## Elastic constant C44 and elastic constant C33 of crystals that contain phosphorus

The table below lists 16 crystals that contain phosphorus with their elastic constant C44 and elastic constant C33, all calculated with rVV10 in the unnamed code.

| crystal | C44 (GPa) | C33 (GPa) |
|---|---|---|
| Al2PN (P-3m1) | 28.52 | 344.8 |
| AlBP2 (P-4m2) | 89.77 | 226.2 |
| TiInP2 (P4/mmm) | 30.77 | 146.8 |
| CaCdPF (P4/nmm) | 17.22 | 78.6 |
| CdPbPF (P4/nmm) | 6.48 | 68.2 |
| Bi5PTe3Se3 (P3m1) | 27.42 | 48.4 |
| PTeI (P3m1) | 13.87 | 36.9 |
| CdPSe3 (R-3) | 9.59 | 34.2 |
| B6PN5 (R32) | 1.84 | 32.7 |
| Al2PN (P-6m2) | 12.66 | 28.9 |
| BP (P6_3/mmc) | 6.33 | 28.5 |
| GaAsP2Te6 (R3) | 14.24 | 28.4 |
| GaAsP2Se6 (R3) | 8.53 | 27.6 |
| BP (R3m) | 4.70 | 25.9 |
| InBPN (P-6m2) | 2.39 | 22.3 |
| GaBP2 (P-6m2) | 4.99 | 22.1 |

Crystals with a higher elastic constant C44 mostly have a higher elastic constant C33 as well, although this is a tendency rather than a strict rule. Not every pair follows this. Although GaAsP2Te6 has a higher elastic constant C44 than CdPbPF (14.24 GPa against 6.48 GPa), its elastic constant C33 is lower (28.4 GPa against 68.2 GPa). The 3 crystals that contain aluminium have a mean elastic constant C44 of 43.65 GPa, while the others have a mean of 11.41 GPa. The highest elastic constant C44 in the table belongs to AlBP2 (89.77 GPa). The lowest elastic constant C44 belongs to B6PN5 (1.84 GPa).